## Calculated maximum atomic spin moment and defect formation energy of point defects in crystals that contain indium

The table summarizes PBEsol results from Quantum ESPRESSO for the maximum atomic spin moment and defect formation energy of 11 point defects in crystals that contain indium.

| crystal | crystal structure | defect | max. spin moment of an atom (μB) | defect formation energy (eV) |
|---|---|---|---|---|
| AlGaIn2N4 | I-4 | Ga vacancy, cell of 31 atoms | 0.460 | 7.676 |
| InGaZnO4 | R3m | In vacancy, cell of 27 atoms | 0.441 | 8.737 |
| GaInO3 | R3c | In vacancy, cell of 39 atoms | 0.400 | 8.782 |
| ScAl2InO6 | R3 | Al vacancy (site 2 of 2), cell of 39 atoms | 0.311 | 12.407 |
| ScInN2 | P-6m2 | N interstitial, cell of 33 atoms | 0.208 | 2.345 |
| YScIn2N4 | Pmmm | N interstitial, cell of 33 atoms | 0.151 | 2.098 |
| InCl | Cmcm | H interstitial, cell of 25 atoms | 0.127 | 1.360 |
| ScAl3In2N6 | P3m1 | Sc interstitial, cell of 37 atoms | 0.112 | 2.783 |
| AlInO3 | P6_3/mmc | In interstitial, cell of 31 atoms | 0.088 | 6.657 |
| GaIn3As2P2 | Amm2 | As-on-In antisite (site 1 of 2), cell of 32 atoms | 0.013 | 1.586 |
| Ga4InSb5 | R3m | Ga-on-Sb antisite (site 5 of 5), cell of 30 atoms | 0.006 | 1.013 |

Of all entries, the Al vacancy in ScAl2InO6 shows the highest defect formation energy, 12.407 eV, and the Ga-on-Sb antisite in Ga4InSb5 the lowest, 1.013 eV. Broadly, crystals with a higher defect formation energy also tend to have a larger maximum atomic spin moment. The Al vacancy in ScAl2InO6 does not fit this tendency: its defect formation energy is higher than that of the Ga vacancy in AlGaIn2N4 (12.407 eV against 7.676 eV), yet its maximum atomic spin moment is smaller (0.311 μB against 0.460 μB). The tendency fails for the In interstitial in AlInO3 and the N interstitial in YScIn2N4 too. Here the In interstitial in AlInO3 is the one with the higher defect formation energy, 6.657 eV as opposed to 2.098 eV, while its maximum atomic spin moment is smaller than that of the N interstitial in YScIn2N4 (0.088 μB and 0.151 μB). Taken as a group, the 4 crystals that contain oxygen show a mean defect formation energy of 9.146 eV. For the remaining crystals the mean is 2.694 eV.

The defects are neutral, and their energies refer to atoms exchanged with the pure elements.